The table below lists the density, net spin moment per atom, degree of spin polarisation near the Fermi level and band gap of 9 crystals that contain oxygen, calculated with PBE in VASP.

```
crystal	structure	density (g/cm³)	net moment per atom (μB)	degree of spin polarisation (%)	band gap (eV)
Gd2MnAlO6	R-3	7.337	1.8	99	0.0
Mn2SbAsO6	R3m	5.066	0.8	100	0.0
VMnB2O6	R-3	3.977	0.6	100	0.0
InFeO3	cubic perovskite	6.632	0.6	50	0.0
CrBiPO	P4/nmm	7.488	0.6	21	0.0
TaFeSn2O6	P4/mmm	7.373	0.4	48	0.0
CaRu2PbO6	Imm2	7.435	0.3	31	0.0
Co2PbCO	Fmmm	7.550	0.0	4	0.0
Cu2HgSnO4	I-42m	7.200	0.0	20	0.0
```

Crystals with a higher density tend to have a lower degree of spin polarisation near the Fermi level, although the relation is not strict. TaFeSn2O6 departs from this tendency: its density is higher than that of Cu2HgSnO4 (7.373 g/cm³ against 7.200 g/cm³), yet its degree of spin polarisation near the Fermi level is higher (48 % against 20 %).

A similar density, 7.337 g/cm³ for Gd2MnAlO6 and 7.373 g/cm³ for TaFeSn2O6, does not imply a similar degree of spin polarisation near the Fermi level: the values are 99 % and 48 %. The 3 crystals that contain manganese have a mean density of 5.460 g/cm³, against 7.280 g/cm³ for the remaining crystals. Among these crystals, the density is highest for Co2PbCO (7.550 g/cm³) and lowest for VMnB2O6 (3.977 g/cm³). It is generally observed that PBE slightly overestimates volumes relative to measurement, which leads to densities that are slightly too low.